# Table of minimum optical phonon frequency, density and elastic constant C13 for crystals of space group R-3m

For 16 crystals of space group R-3m, the minimum optical phonon frequency, density and elastic constant C13 were computed with PET-OMat-S using UPET 0.3.1, and the results are given in the table.

```
crystal     min. optical phonon at Γ (cm⁻¹)  density (g/cm³)  C13 (GPa)
Fe2Ni3O5                              −84.7             6.18      121.2
Al6InN7                                93.4             4.91       78.0
GeB4                                 −179.9             4.02       22.2
Ti2Fe4GeC                            −270.3             7.63      179.6
In2Co3Te2                             −25.6             8.18       44.6
Fe4Ni2Pt                               88.7            10.31       79.7
Ti4NbN5                               114.3             5.95      201.5
LiY3Hg2Pd2                             38.5             7.49       34.9
NiMo                                  104.5             9.54      118.0
FeCoC4                               −192.0             5.74      164.7
LuTlSe2                                37.3             7.84       26.2
Co3Pd                                  80.4             9.66       96.0
Nb5C2N3                                79.3             7.84      221.0
Fe2Co3Ni3                              97.4             8.63       86.3
CoNiSi2Ge2                             85.9             6.26      116.0
MnFe4Ni2                              130.0             8.26       74.5
```

Within this set, the density does not follow the elastic constant C13 in any recognizable way. The 3 crystals that contain carbon have a mean elastic constant C13 of 188.4 GPa, compared with 84.5 GPa for the rest.

Negative entries in the phonon frequency table represent imaginary frequencies. Such frequencies show that the structure is unstable in the form given. Calculations of this kind do not show whether all of these crystals can be made, and some of them exist only on paper.